### Maximum zone-centre phonon frequency without LO shift and elastic constant C12 of crystals of space group Im-3m

The table below lists the maximum zone-centre phonon frequency without LO shift and elastic constant C12 of 12 crystals of space group Im-3m, calculated with SevenNet-0 in SevenNet.

<table>
<tr><th>crystal</th><th>max. phonon at Γ, no LO shift (cm⁻¹)</th><th>C12 (GPa)</th></tr>
<tr><td>Nb4Co7Ge6</td><td>266.66</td><td>155</td></tr>
<tr><td>Hf3NbAl12</td><td>292.46</td><td>100</td></tr>
<tr><td>Ba4HfSn3O12</td><td>713.68</td><td>85</td></tr>
<tr><td>Al7Pt3</td><td>365.79</td><td>98</td></tr>
<tr><td>In4Pt</td><td>172.78</td><td>63</td></tr>
<tr><td>FeMo7</td><td>159.40</td><td>217</td></tr>
<tr><td>MnAl3Ni4</td><td>302.84</td><td>138</td></tr>
<tr><td>Ba4ZrSn3O12</td><td>725.59</td><td>85</td></tr>
<tr><td>AgMo7</td><td>194.62</td><td>197</td></tr>
<tr><td>V3Sb7</td><td>152.21</td><td>58</td></tr>
<tr><td>W3Sb7</td><td>169.78</td><td>105</td></tr>
<tr><td>Ta3NbAl12</td><td>311.53</td><td>116</td></tr>
</table>

Of the crystals in the table, FeMo7 has the highest elastic constant C12, at 217 GPa, and V3Sb7 has the lowest, at 58 GPa. Whatever the maximum zone-centre phonon frequency without LO shift, the elastic constant C12 varies without any evident dependence on it in this set.